Calculated surface energy and mean nearest-neighbour distance for films with (001) faces that contain copper

The surface energy and mean nearest-neighbour distance of 13 films with (001) faces that contain copper were computed in LAMMPS 22 Jul 2025 at the EAM level and are listed here.

| crystal | crystal structure | film | surface energy (J/m²) | mean nearest-neighbour distance (Å) |
|---|---|---|---|---|
| Ni2Cu3(001) | C2/m | 8.0 Å | 2.073 | 2.48 |
| Al5Cu(001) | P2/m | 20.0 Å | 0.920 | 2.65 |
| NiCu(001) | C2/m | 12.7 Å | 1.734 | 2.49 |
| TiCu(001) | P4/nmm | 17.5 Å | 1.806 | 2.61 |
| Co2Cu(001) | P2/m | 12.3 Å | 1.690 | 2.49 |
| CuAg(001) | P4/nmm | 21.5 Å | 0.944 | 2.61 |
| AlCu(001) | C2/m | 21.6 Å | 1.525 | 2.56 |
| Zr2Cu(001) | I4/mmm | 16.6 Å | 1.304 | 2.80 |
| NiCu5(001) | P2/m | 12.5 Å | 1.462 | 2.52 |
| Ti3Al2Cu(001) | P2/m | 6.8 Å | 1.069 | 2.76 |
| Al2Cu3(001) | C2/m | 8.6 Å | 1.558 | 2.51 |
| Cu(001) | fcc | 10.7 Å | 1.288 | 2.54 |
| AlCu3(001) | Pmmn | 9.0 Å | 1.349 | 2.51 |

Crystals with a higher surface energy mostly have a smaller mean nearest-neighbour distance. TiCu(001) and AlCu3(001) run against this tendency: TiCu(001) has the higher surface energy (1.806 J/m² against 1.349 J/m²), yet its mean nearest-neighbour distance is larger, 2.61 Å against 2.51 Å.